### Crystals of two elements: transverse speed of sound, Poisson's ratio, bulk modulus and elastic constant C44

Scope: 14 crystals of two elements. Quantities: transverse speed of sound, Poisson's ratio, bulk modulus and elastic constant C44. All were calculated with PBEsol in CP2K 2026.2.

```
crystal               transverse speed of sound (km/s)  Poisson's ratio  bulk modulus (GPa)  C44 (GPa)
RuGe (CsCl type)                                   2.8           0.3394               224.6      53.90
TiTc (CsCl type)                                   3.1           0.3385               220.8      62.39
ZnO (P4_2/mnm)                                     2.8           0.3615               133.9      33.25
La2O3 (P-3m1)                                      2.6           0.3423               123.8      64.59
ZrAg (P4/nmm)                                      2.5           0.3077               121.3      78.07
ZrAl2 (cubic Laves)                                4.6           0.1752               117.8      94.53
Al2Au (antifluorite)                               2.4           0.3305               115.7      54.80
ScAl2 (cubic Laves)                                4.9           0.1811                90.9      69.77
LaP (rock salt)                                    3.0           0.2492                78.6      33.60
LaAs (rock salt)                                   2.7           0.2466                71.0      29.63
LaSb (rock salt)                                   2.2           0.2695                57.1      18.01
HgSe (zinc blende)                                 1.3           0.3724                49.8      21.48
CdTe2 (Pa-3)                                       1.5           0.3565                46.1      17.91
SiSn3 (P-4m2)                                      2.3           0.2571                44.3      31.18
```

ScAl2 has the highest transverse speed of sound in the table, at 4.9 km/s. HgSe has the lowest, at 1.3 km/s. In most cases, a higher elastic constant C44 goes with a higher transverse speed of sound. ZrAg and LaP go against this. ZrAg has the higher elastic constant C44 (78.07 GPa against 33.60 GPa), yet its transverse speed of sound is lower: 2.5 km/s against 3.0 km/s. The series LaP 3.0 km/s, LaAs 2.7 km/s, LaSb 2.2 km/s replaces one element by the next one down its group. Each step lowers the transverse speed of sound.